The table below lists the change in volume per atom and distance to the site's neighbours of 8 tin-doped crystals, all calculated with r2SCAN+D3(BJ) in the unnamed code.

```
crystal	crystal structure	defect	change in volume (%)	mean distance to neighbours (Å)
CaGe2O5	Pbam	Sn-doped, cell of 32 atoms	2.8	2.0319
KNbO3	Amm2	Sn-doped, cell of 40 atoms	0.1	2.0620
Al4Ga2P3N3	P3m1	Sn-doped, cell of 48 atoms	1.3	2.4178
GaS	P6_3/mmc	Sn-doped, cell of 32 atoms	1.1	2.5298
GaIn2Se3	P1	Sn-doped, cell of 36 atoms	1.3	2.7301
InSe	R3m	Sn-doped, cell of 28 atoms	0.8	2.7788
Bi3Se4	R-3m	Sn-doped, cell of 28 atoms	-0.1	3.0360
SbTe	P-3m1	Sn-doped, cell of 48 atoms	-0.6	3.1087
```

Broadly speaking, where the distance to the site's neighbours is larger, the change in volume per atom is smaller. Compared with Sn-doped KNbO3, Sn-doped GaIn2Se3 has the larger distance to the site's neighbours (2.7301 Å against 2.0620 Å), yet its change in volume per atom of 1.3 % is larger than the 0.1 % of Sn-doped KNbO3. The largest change in volume per atom in this table is that of Sn-doped CaGe2O5, 2.8 %, while the smallest is that of Sn-doped SbTe, -0.6 %.